Below are 8 point defects in crystals that contain selenium with their distance to the site's neighbours and change in volume per atom. All values were calculated in GPAW at the PBE+D3(BJ) level.

| crystal | crystal structure | defect | mean distance to neighbours (Å) | change in volume (%) |
|---|---|---|---|---|
| Se | P3_121 | P-doped, cell of 27 atoms | 2.327 | −2.637 |
| GaSe | P6_3/mmc | Zn-doped, −0.8% biaxial strain in the (0001) plane, cell of 32 atoms | 2.429 | −2.060 |
| Ga2TeSe | P-6m2 | 25% As | 2.469 | −1.444 |
| HgSe | zinc blende | 12.5% Al | 2.467 | −1.358 |
| HfSe2 | CdI2 type | 5.56% P, −1% biaxial strain in the (0001) plane | 2.528 | −0.299 |
| MoSe2 | P6_3/mmc | Ta-doped, −2% biaxial strain in the (0001) plane, cell of 24 atoms | 2.545 | −0.254 |
| SiSeS | P3m1 | Al-doped, cell of 27 atoms | 2.462 | 0.638 |
| NbSeS | P3m1 | 25% In | 2.657 | 4.577 |

In crystals whose distance to the site's neighbours is larger, the change in volume per atom is mostly larger. Ga2TeSe with 25% As goes against this: its distance to the site's neighbours is larger than that of Al-doped SiSeS (2.469 Å against 2.462 Å), yet its change in volume per atom of −1.444 % is smaller than the 0.638 % of Al-doped SiSeS. Range of change in volume per atom: from −2.637 % for P-doped Se up to 4.577 % for NbSeS with 25% In.